Here are 19 crystals that contain silicon with their formation energy, mean nearest-neighbour distance and density, calculated with MACE-MPA-0+D3(BJ) using MACE. As for the mean atomic mass, that is taken from the formula rather than calculated.

| crystal | structure | formation energy (eV/atom) | mean atomic mass (u) | mean nearest-neighbour distance (Å) | density (g/cm³) |
|---|---|---|---|---|---|
| TiPtSi | Pnma | -1.0849 | 90 | 2.467 | 10.316 |
| SiPbN2 | P3m1 | -0.2728 | 66 | 1.891 | 6.889 |
| HfSiC2 | P6_3mc | 0.0605 | 58 | 1.973 | 7.272 |
| Cs2Ag2SiGeO6 | C2 | -1.6878 | 57 | 1.975 | 5.182 |
| SiGe5P6 | Cm | -0.0273 | 48 | 2.333 | 3.884 |
| HfIn4Si2GeO14 | Cm | -2.3609 | 45 | 1.805 | 5.673 |
| La2Si2O7 | Fd-3m | -3.1356 | 41 | 1.956 | 5.976 |
| SiGeSn2O8 | R3m | -1.7942 | 39 | 1.717 | 2.688 |
| LuNbSi2O8 | I-4m2 | -3.1195 | 38 | 1.721 | 5.691 |
| SnSiO4 | P321 | -2.1980 | 35 | 1.741 | 3.001 |
| SnSiO4 | P6_3mc | -2.1117 | 35 | 1.667 | 2.563 |
| Si5PbN8 | R-3m | -0.6026 | 33 | 1.860 | 5.786 |
| Si3Ge3N8 | P-6 | -0.7434 | 30 | 1.763 | 4.318 |
| Zr2TiSi3O12 | P2 | -3.0819 | 28 | 1.697 | 2.964 |
| TiSi8SnC10 | Pm | -0.1420 | 26 | 1.900 | 3.835 |
| Mg2SiGeO6 | Cm | -2.5484 | 25 | 1.818 | 4.198 |
| TiSi3O8 | P-6m2 | -2.9463 | 22 | 1.631 | 1.913 |
| SiO2 | P6_422 | -2.9892 | 20 | 1.618 | 2.408 |
| SiC2O6 | C2 | -1.6620 | 16 | 1.405 | 3.090 |

There is a tendency for a larger mean nearest-neighbour distance to come with a higher density. SiGe5P6 doesn't follow this. Its mean nearest-neighbour distance is larger than that of Si5PbN8 (2.333 Å against 1.860 Å), yet its density, 3.884 g/cm³, is lower than the 5.786 g/cm³ of Si5PbN8. Averaged over the 12 crystals that contain oxygen, the density comes to 3.779 g/cm³. For the rest it is 6.043 g/cm³.